For 12 crystals of space group F-43m that contain oxygen I calculated the volume per atom and density with SevenNet-0, running the calculations in SevenNet 0.13.0. The table lists the results. The mean atomic mass is not a result of the calculations. It follows directly from each formula.

<table>
<tr><th>crystal</th><th>volume per atom (Å³)</th><th>density (g/cm³)</th><th>mean atomic mass (u)</th></tr>
<tr><td>KBaZrNbO6</td><td>14.42</td><td>5.258</td><td>45.7</td></tr>
<tr><td>Zr6SnPbO8F12</td><td>12.10</td><td>6.024</td><td>43.9</td></tr>
<tr><td>MgIn4CdO8</td><td>13.93</td><td>6.163</td><td>51.7</td></tr>
<tr><td>NaLaZrHfO6</td><td>14.16</td><td>6.188</td><td>52.8</td></tr>
<tr><td>RbLaTiNbO6</td><td>13.03</td><td>5.875</td><td>46.1</td></tr>
<tr><td>NaLaHfPbO6</td><td>14.53</td><td>7.355</td><td>64.4</td></tr>
<tr><td>MgGa4CdO8</td><td>11.40</td><td>5.657</td><td>38.8</td></tr>
<tr><td>KLaTiNbO6</td><td>12.82</td><td>5.373</td><td>41.5</td></tr>
<tr><td>MgAl4CdO8</td><td>10.31</td><td>4.287</td><td>26.6</td></tr>
<tr><td>SrMgHfTiO6</td><td>12.79</td><td>5.639</td><td>43.4</td></tr>
<tr><td>BaSrHfSnO6</td><td>14.40</td><td>7.126</td><td>61.8</td></tr>
<tr><td>BaCaMgTeO6</td><td>13.16</td><td>5.365</td><td>42.5</td></tr>
</table>

- Of all the crystals here, NaLaHfPbO6 has the largest volume per atom (14.53 Å³) and MgAl4CdO8 the smallest volume per atom (10.31 Å³).
- As a rule, the mean atomic mass is higher where the volume per atom is larger, though not in every case.
- Compare KBaZrNbO6 with MgIn4CdO8. With 14.42 Å³ against 13.93 Å³, KBaZrNbO6 has a larger volume per atom, yet its mean atomic mass of 45.7 u is lower than the 51.7 u of MgIn4CdO8.
- For the 3 crystals that contain cadmium, the volume per atom averages 11.88 Å³, against 13.49 Å³ for the remaining ones.
- Replacing one element by the next one down its group raises the volume per atom each time: MgAl4CdO8 10.31 Å³, MgGa4CdO8 11.40 Å³, MgIn4CdO8 13.93 Å³.
- With volume per atom values of 14.42 Å³ and 14.53 Å³, KBaZrNbO6 and NaLaHfPbO6 are almost alike in this respect. Their mean atomic mass values, 45.7 u and 64.4 u, are not.

Calculations of this kind do not show whether all of these crystals can be made, and some of them exist only on paper.